## Table of minimum direct gaps for crystals that contain oxygen

Listed here are 17 crystals that contain oxygen with their minimum direct gaps. These are calculated values, obtained with HSE06@PBE in GPAW 26.7.0, not measurements. Before these calculations, the structures had been relaxed with another method, PBE. The mean atomic mass is given from the formula of each crystal. No calculation of the structure enters it.

```json
[
  {"crystal": "LiSiNO", "structure": "Pca2_1", "minimum direct gap (eV)": 6.857, "mean atomic mass (u)": 16},
  {"crystal": "Na6TaNbO16", "structure": "C2", "minimum direct gap (eV)": 5.002, "mean atomic mass (u)": 28},
  {"crystal": "CsPH2O4", "structure": "P2_1/m", "minimum direct gap (eV)": 6.974, "mean atomic mass (u)": 29},
  {"crystal": "Si2SnO6", "structure": "C2", "minimum direct gap (eV)": 5.279, "mean atomic mass (u)": 30},
  {"crystal": "NbAlO4", "structure": "Cmmm", "minimum direct gap (eV)": 3.390, "mean atomic mass (u)": 31},
  {"crystal": "MgZnGa4O8", "structure": "F-43m", "minimum direct gap (eV)": 4.382, "mean atomic mass (u)": 35},
  {"crystal": "Ga2O3", "structure": "R-3c", "minimum direct gap (eV)": 4.148, "mean atomic mass (u)": 37},
  {"crystal": "ZnIn2GeO6", "structure": "R-3", "minimum direct gap (eV)": 2.775, "mean atomic mass (u)": 46},
  {"crystal": "ZrSO", "structure": "P4/nmm", "minimum direct gap (eV)": 1.880, "mean atomic mass (u)": 46},
  {"crystal": "ZrHfO4", "structure": "P2_1/c", "minimum direct gap (eV)": 5.591, "mean atomic mass (u)": 56},
  {"crystal": "Sr2Ta2O7", "structure": "Fd-3m", "minimum direct gap (eV)": 3.535, "mean atomic mass (u)": 59},
  {"crystal": "La3YO6", "structure": "P3m1", "minimum direct gap (eV)": 5.933, "mean atomic mass (u)": 60},
  {"crystal": "La5YO9", "structure": "R3", "minimum direct gap (eV)": 5.779, "mean atomic mass (u)": 62},
  {"crystal": "Ba2O3", "structure": "I4_1md", "minimum direct gap (eV)": 4.996, "mean atomic mass (u)": 65},
  {"crystal": "Sr2Hf3PbO9", "structure": "P4/mmm", "minimum direct gap (eV)": 4.559, "mean atomic mass (u)": 71},
  {"crystal": "Ba2Hf2SO5", "structure": "I4/mmm", "minimum direct gap (eV)": 3.457, "mean atomic mass (u)": 74},
  {"crystal": "WPbO4", "structure": "I4_1/amd", "minimum direct gap (eV)": 5.063, "mean atomic mass (u)": 76}
]
```

For these crystals the minimum direct gap and the mean atomic mass appear unrelated, at least in any way that is clear from the table.